What follows is a table of 10 crystals that contain titanium. The elastic constant C13, basal-plane product of resistivity and mean free path and formation energy given for each were calculated in the unnamed plane-wave code with PBEsol. Whether all of these crystals can be made is not something a calculation of this kind can show, and some are known only on paper.

| crystal | structure | C13 (GPa) | basal-plane product of resistivity and mean free path (×10⁻¹⁶ Ω m²) | formation energy (eV/atom) |
|---|---|---|---|---|
| TiMoGe | P3m1 | 134.13 | 16.24 | -0.051 |
| TiAl2Ag | P-6m2 | 71.44 | 13.23 | -0.241 |
| TiGaRu2 | P4/mmm | 170.99 | 11.52 | -0.611 |
| HfTiPC | P3m1 | 143.30 | 11.38 | -0.898 |
| TiTaAg2 | P-6m2 | 75.71 | 10.55 | 0.205 |
| ScTiN2 | R-3m | 135.43 | 9.84 | -2.014 |
| TiIrRuW | P4mm | 221.89 | 7.66 | -0.183 |
| TiTaWC3 | I4mm | 122.66 | 7.42 | -0.557 |
| TiMo2 | CdI2 type | 179.54 | 6.63 | -0.135 |
| TiNb2CN2 | I4/mmm | 124.45 | 5.29 | -1.191 |

If one sorts the table by basal-plane product of resistivity and mean free path, the formation energy shows no clear pattern along the list.